### Ionisation energy, mean nearest-neighbour distance, surface energy and band gap of films that contain aluminium

The table lists the ionisation energy, mean nearest-neighbour distance, surface energy and band gap of 13 films that contain aluminium, calculated with PBEsol in VASP.

| crystal | crystal structure | film | ionisation energy (eV) | mean nearest-neighbour distance (Å) | surface energy (J/m²) | band gap (eV) |
|---|---|---|---|---|---|---|
| AlGa2In2P5(010) | Cm | 5.9 Å | 5.398 | 2.375 | 0.844 | 0.481 |
| AlGa2Sb2As(11-20) | P3m1 | 8.5 Å | 4.779 | 2.547 | 0.558 | 0.684 |
| Al4InSb4P(100) | I-4 | 19.2 Å | 4.996 | 2.563 | 0.899 | 0.689 |
| AlBPN(11-20) | R3m | 7.9 Å | 5.160 | 1.708 | 1.641 | 0.879 |
| AlAs(11-20) | wurtzite | 6.0 Å | 5.467 | 2.435 | 0.787 | 0.930 |
| InAlN2(010) | Pmc2_1 | 17.3 Å | 5.207 | 1.946 | 1.624 | 0.991 |
| AlGa2In2As5(11-20) | R3m | 8.3 Å | 5.057 | 2.492 | 0.590 | 1.030 |
| Al6SbAs5(10-10) | P31m | 12.2 Å | 5.270 | 2.454 | 0.708 | 1.311 |
| AlGaAsP(11-20) | P3m1 | 9.8 Å | 5.337 | 2.370 | 0.734 | 1.319 |
| AlIn3P4(11-20) | P3m1 | 10.2 Å | 5.391 | 2.454 | 0.635 | 1.468 |
| Al3AsPN(11-20) | P3m1 | 3.7 Å | 5.584 | 2.095 | 0.353 | 1.694 |
| Al2Ge2O7(001) | C2/c | 4.6 Å | 6.605 | 1.701 | 1.474 | 3.285 |
| Al2O3(100) | C2/m | 11.5 Å | 6.961 | 1.791 | 0.754 | 4.383 |

At 4.383 eV, the band gap of Al2O3(100) is the largest in the table. The smallest is that of AlGa2In2P5(010), at 0.481 eV. Crystals with a higher ionisation energy mostly have a larger band gap as well. The tendency does not hold for AlGa2In2P5(010) and AlGa2In2As5(11-20). Although the ionisation energy of AlGa2In2P5(010), 5.398 eV, is higher than that of AlGa2In2As5(11-20), 5.057 eV, its band gap of 0.481 eV is smaller than the 1.030 eV of AlGa2In2As5(11-20).